This section reports calculated values of the Fermi velocity, shear modulus and Poisson's ratio for 17 crystals of two elements. All calculations were carried out in VASP 6.6.1 at the PBE level.

```json
[
  {"crystal": "BaZn", "structure": "CsCl type", "mean Fermi velocity (×10⁵ m/s)": 5.982, "shear modulus (GPa)": 15.71, "Poisson's ratio": 0.19},
  {"crystal": "HfH2", "structure": "I4/mmm", "mean Fermi velocity (×10⁵ m/s)": 4.784, "shear modulus (GPa)": 35.25, "Poisson's ratio": 0.39},
  {"crystal": "Al2Au", "structure": "antifluorite", "mean Fermi velocity (×10⁵ m/s)": 10.962, "shear modulus (GPa)": 38.33, "Poisson's ratio": 0.34},
  {"crystal": "AlCo3", "structure": "Cu3Au type", "mean Fermi velocity (×10⁵ m/s)": 1.613, "shear modulus (GPa)": 41.39, "Poisson's ratio": 0.40},
  {"crystal": "AlP", "structure": "R-3m", "mean Fermi velocity (×10⁵ m/s)": 14.021, "shear modulus (GPa)": 43.45, "Poisson's ratio": 0.25},
  {"crystal": "AlCu3", "structure": "Cu3Au type", "mean Fermi velocity (×10⁵ m/s)": 10.527, "shear modulus (GPa)": 46.10, "Poisson's ratio": 0.34},
  {"crystal": "TaNb2", "structure": "I4/mmm", "mean Fermi velocity (×10⁵ m/s)": 4.763, "shear modulus (GPa)": 46.58, "Poisson's ratio": 0.38},
  {"crystal": "PtSi", "structure": "NiAs type", "mean Fermi velocity (×10⁵ m/s)": 8.535, "shear modulus (GPa)": 54.11, "Poisson's ratio": 0.36},
  {"crystal": "GaFe3", "structure": "Cu3Au type", "mean Fermi velocity (×10⁵ m/s)": 2.797, "shear modulus (GPa)": 59.31, "Poisson's ratio": 0.34},
  {"crystal": "EuO", "structure": "rock salt", "mean Fermi velocity (×10⁵ m/s)": 1.364, "shear modulus (GPa)": 63.79, "Poisson's ratio": 0.23},
  {"crystal": "Al2Co", "structure": "I4/mmm", "mean Fermi velocity (×10⁵ m/s)": 3.210, "shear modulus (GPa)": 64.97, "Poisson's ratio": 0.30},
  {"crystal": "HfP", "structure": "rock salt", "mean Fermi velocity (×10⁵ m/s)": 8.760, "shear modulus (GPa)": 80.01, "Poisson's ratio": 0.27},
  {"crystal": "NbH2", "structure": "fluorite", "mean Fermi velocity (×10⁵ m/s)": 5.378, "shear modulus (GPa)": 81.50, "Poisson's ratio": 0.30},
  {"crystal": "Co3Rh", "structure": "Cu3Au type", "mean Fermi velocity (×10⁵ m/s)": 2.821, "shear modulus (GPa)": 94.59, "Poisson's ratio": 0.30},
  {"crystal": "NbW2", "structure": "Fmmm", "mean Fermi velocity (×10⁵ m/s)": 7.869, "shear modulus (GPa)": 109.58, "Poisson's ratio": 0.31},
  {"crystal": "NbRu3", "structure": "Cu3Au type", "mean Fermi velocity (×10⁵ m/s)": 4.772, "shear modulus (GPa)": 129.88, "Poisson's ratio": 0.29},
  {"crystal": "NbIr3", "structure": "Cu3Au type", "mean Fermi velocity (×10⁵ m/s)": 5.965, "shear modulus (GPa)": 203.85, "Poisson's ratio": 0.24}
]
```

Comparing the columns for shear modulus and Fermi velocity reveals no consistent trend. Of all crystals listed, AlP shows the highest Fermi velocity (14.021 ×10⁵ m/s). At the other end of the range stands EuO, with 1.364 ×10⁵ m/s.